Calculated maximum shift of a host atom and maximum gap near the Fermi level for point defects in crystals that contain germanium

We calculated the maximum shift of a host atom and maximum gap near the Fermi level of 12 point defects in crystals that contain germanium. The method was PBE. The program was GPAW 26.7.0. The results are collected in the table below.

| crystal | crystal structure | defect | max. shift of a host atom (Å) | max. gap near the Fermi level (eV) |
|---|---|---|---|---|
| Si2Ge | C2/m | Ge-on-Si antisite (site 4 of 4), cell of 24 atoms | 0.04 | 0.515 |
| Si9Ge | Cm | Ge-on-Si antisite (site 7 of 9), cell of 30 atoms | 0.04 | 0.710 |
| Si4Ge | C2/m | Ge-on-Si antisite (site 1 of 4), cell of 30 atoms | 0.05 | 0.699 |
| Si3Ge | P3m1 | Ge-on-Si antisite (next to 1 Ge and 3 Si), −1.5% biaxial strain in the (0001) plane, cell of 36 atoms | 0.05 | 0.383 |
| GeI2 | – | I vacancy, sheet, cell of 35 atoms | 0.24 | 1.349 |
| Mg2GeSnO6 | R3 | Mg vacancy (site 2 of 2), cell of 39 atoms | 0.28 | 1.982 |
| GeS | – | Ge vacancy, sheet, cell of 31 atoms | 0.40 | 1.478 |
| GeAsSe | – | Se-on-Ge antisite (site 1 of 2), sheet, cell of 24 atoms | 0.65 | 0.818 |
| Si5Ge | P3m1 | Si vacancy (site 3 of 5), cell of 23 atoms | 0.69 | 0.679 |
| Si7Ge | R3m | Si vacancy (site 5 of 7), cell of 31 atoms | 0.83 | 0.233 |
| GeS2 | I-42d | Ge vacancy, cell of 23 atoms | 0.95 | 1.645 |
| SiGe | wurtzite | Si interstitial, cell of 49 atoms | 2.53 | 0.321 |

Let us start with the maximum gap near the Fermi level. The Mg vacancy in Mg2GeSnO6 has the largest maximum gap near the Fermi level in the table, at 1.982 eV. The Si vacancy in Si7Ge has the smallest, at 0.233 eV. Next, compare the maximum shift of a host atom with the maximum gap near the Fermi level. In this table, the two show no clear relation. Some crystals contain silicon. There are 7 of them. On average, their maximum gap near the Fermi level is 0.506 eV. For the others, the average is 1.454 eV.